This table holds calculated density, formation energy and volume per atom for 7 crystals of two elements. The method was PET-MAD-S 1.6, run in UPET.

```
crystal,structure,density (g/cm³),formation energy (eV/atom),volume per atom (Å³)
Ca2Ge,antifluorite,2.739,-0.72,30.881
TiCu,WC type,6.591,0.13,14.034
InCd2,I4/mmm,7.859,0.03,23.921
Ag2Se,P2_12_12_1,8.128,-0.13,20.070
IrTe2,CdI2 type,10.027,-0.31,24.700
PtS,P4_2/mmc,10.122,-0.57,18.632
RhRu2,CdI2 type,12.423,0.06,13.591
```

Crystals with a higher formation energy mostly have a smaller volume per atom. InCd2 is an exception. Its formation energy is higher than that of PtS, 0.03 eV/atom against −0.57 eV/atom. Yet its volume per atom is larger, 23.921 Å³ against 18.632 Å³. The volume per atom is largest for Ca2Ge and smallest for RhRu2. The values are 30.881 Å³ and 13.591 Å³.